Densities of states near the Fermi level of crystals of space group P3m1 that contain nitrogen

We report here the densities of states near the Fermi level of 15 crystals of space group P3m1 that contain nitrogen, as calculated at the LDA level in SIESTA. The geometries were taken from earlier relaxations performed with PBE. It should be borne in mind that the mean atomic mass is determined by the formula and not by the calculations.

```
crystal	mean atomic mass (u)	DOS within 0.2 eV of the Fermi level (states/eV per atom)
ZrHfAlN3	56.5	0.167
TaNbN2	75.5	0.255
NbMo2CN2	54.1	0.327
TaW2CN2	98.1	0.333
ZrHfTiN3	59.9	0.346
TaNb2CN2	67.8	0.408
TiWN	81.9	0.422
ZrHfWN3	82.6	0.442
TaVN2	65.0	0.460
Hf2NbMoN4	75.2	0.476
TaV2CN2	53.8	0.530
TiWCN	64.4	0.584
Ta3NbC2N2	86.0	0.604
TaWN2	98.2	0.757
Ti2TaCN2	52.8	0.834
```

No clear relationship between the density of states near the Fermi level and the mean atomic mass is apparent in this table. Of the crystals considered, Ti2TaCN2 has the highest density of states near the Fermi level, at 0.834 states/eV per atom, whereas ZrHfAlN3, at 0.167 states/eV per atom, has the lowest.

The calculations say nothing about the synthesisability of these crystals, some of which have been proposed only on paper.